# Calculated volume per atom and density for crystals that contain nitrogen

I ran MACE-MPA-0+D3(BJ) calculations in MACE for 14 crystals that contain nitrogen, and the table collects the resulting volume per atom and density. I include the mean atomic mass for reference. It depends only on the formula.

```
crystal     structure  volume per atom (Å³)  density (g/cm³)  mean atomic mass (u)
TaNO           P2_1/c                  10.7           10.942                 70.32
Y2InN3         P4/mmm                  14.0            6.620                 55.78
YScInN3         P-3m1                  12.8            6.269                 48.45
AlGa6InN8       P-42m                  11.7            5.939                 42.01
Sc2InN3         P-3m1                  11.7            5.846                 41.13
Al4InN5          R-3m                   9.1            5.355                 29.28
GaAl3N4         Pm-3m                   8.5            5.044                 25.84
GaAlN2             Cm                  10.9            4.735                 31.18
Al3InN4            Pm                  11.6            4.498                 31.47
ScAlN2           R-3m                   9.7            4.264                 24.99
Mg2SiSnN4         I-4                  12.3            4.243                 31.43
Y3Si6N11         P4bm                  11.8            4.158                 29.47
Mg3ZnSi4N8         P1                  10.5            3.571                 22.67
AlB2N3          I-4m2                   7.2            3.466                 15.10
```

Crystals with a higher mean atomic mass mostly turn out to have a higher density as well. The tendency does not hold for Mg2SiSnN4 compared with GaAl3N4. Although the mean atomic mass of Mg2SiSnN4 is higher (31.43 u against 25.84 u), its density, 4.243 g/cm³, is lower than the 5.044 g/cm³ of GaAl3N4.

Although the atoms of Mg2SiSnN4 are heavier than those of GaAl3N4, it ends up less dense. Each atom in Mg2SiSnN4 occupies 12.3 Å³, while in GaAl3N4 it occupies 8.5 Å³, and with density defined as mean atomic mass over volume per atom, this difference in volume decides the matter. Likewise, Al3InN4 has a higher mean atomic mass than Al4InN5 (31.47 u and 29.28 u), while the density of Al3InN4, 4.498 g/cm³, is lower than the 5.355 g/cm³ of Al4InN5. The lower density of Al3InN4 compared with Al4InN5 comes down to volume alone. Its atoms are heavier, but they also take up more room, 11.6 Å³ per atom against 9.1 Å³. Dividing mean atomic mass by volume per atom gives the density, and the larger volume tips the balance.